**Crystals of space group P-43m, with longitudinal speed of sound and isotopically pure lattice thermal conductivity at 300 K**

Listed: longitudinal speed of sound and isotopically pure lattice thermal conductivity at 300 K of 13 crystals of space group P-43m, computed with PET-OMat-S in UPET 0.3.1.

| crystal | longitudinal speed of sound (km/s) | lattice thermal conductivity at 300 K, single isotopes (W/(m K)) |
|---|---|---|
| Cd4TeSe3 | 3.37 | 5.4 |
| GaB3P4 | 8.72 | 85.5 |
| B4P3N | 11.64 | 117.7 |
| Mg3ZnSe4 | 4.46 | 13.4 |
| GaAl3N4 | 9.38 | 109.2 |
| Si7Ge | 7.77 | 70.1 |
| NaLi7Se4 | 4.65 | 3.4 |
| AlIn3P4 | 5.17 | 32.8 |
| Si3C5 | 12.45 | 214.8 |
| Cd4SeS3 | 3.92 | 11.3 |
| Si3Ge5 | 5.73 | 68.4 |
| B4PN3 | 13.70 | 139.6 |
| Zn4SeS3 | 5.02 | 18.5 |

Of all entries, Si3C5 has the highest isotopically pure lattice thermal conductivity at 300 K (214.8 W/(m K)) and NaLi7Se4 the lowest (3.4 W/(m K)). Where the longitudinal speed of sound is higher, the isotopically pure lattice thermal conductivity at 300 K is usually higher as well. Against this trend, the isotopically pure lattice thermal conductivity at 300 K of NaLi7Se4 (3.4 W/(m K)) is lower than that of Cd4SeS3 (11.3 W/(m K)), even though the longitudinal speed of sound of NaLi7Se4 (4.65 km/s) is higher than that of Cd4SeS3 (3.92 km/s). Averaged over the 5 crystals that contain selenium, the isotopically pure lattice thermal conductivity at 300 K is 10.4 W/(m K). Over the remaining crystals it is 104.8 W/(m K).